### Calculated density, formation energy and volume per atom of crystals that contain selenium

The following table gives density, formation energy and volume per atom for 15 crystals that contain selenium. The values were obtained with PBEsol, as implemented in the unnamed code.

| crystal | structure | density (g/cm³) | formation energy (eV/atom) | volume per atom (Å³) |
|---|---|---|---|---|
| Zn4HgTe2Se3 | R3m | 6.17 | −0.4531 | 25.7 |
| ZnHgTeSe | P3m1 | 6.95 | −0.2865 | 28.2 |
| CrMoSe2C2 | P2/m | 6.41 | 0.5680 | 14.2 |
| Cd4HgTe4Se | R3m | 6.24 | −0.3604 | 33.0 |
| Pd6TeSe5 | R32 | 8.74 | −0.3053 | 18.4 |
| WMo2Se9 | P-3m1 | 5.16 | 0.1993 | 29.1 |
| GeSe2 | P3_121 | 4.89 | −0.1458 | 26.1 |
| Nb2SeS | P-6m2 | 7.62 | −0.8995 | 16.2 |
| CoSe | NiAs type | 8.23 | −0.2071 | 13.9 |
| Zn2CdHgTe2Se2 | Pc | 6.33 | −0.4114 | 28.1 |
| Sn2Pb6Se5S3 | Pm | 7.62 | −0.5183 | 26.8 |
| ZnCu2PbSe4 | I-4 | 6.35 | −0.2924 | 23.4 |
| Cd4Hg2Se5S | P3m1 | 6.37 | −0.4543 | 27.8 |
| Ge2Pb2Te3Se | Pmmm | 7.40 | −0.2027 | 28.7 |
| PdSe2 | Pa-3 | 7.55 | −0.3002 | 19.4 |

The formation energy does not follow the density in any clear way here.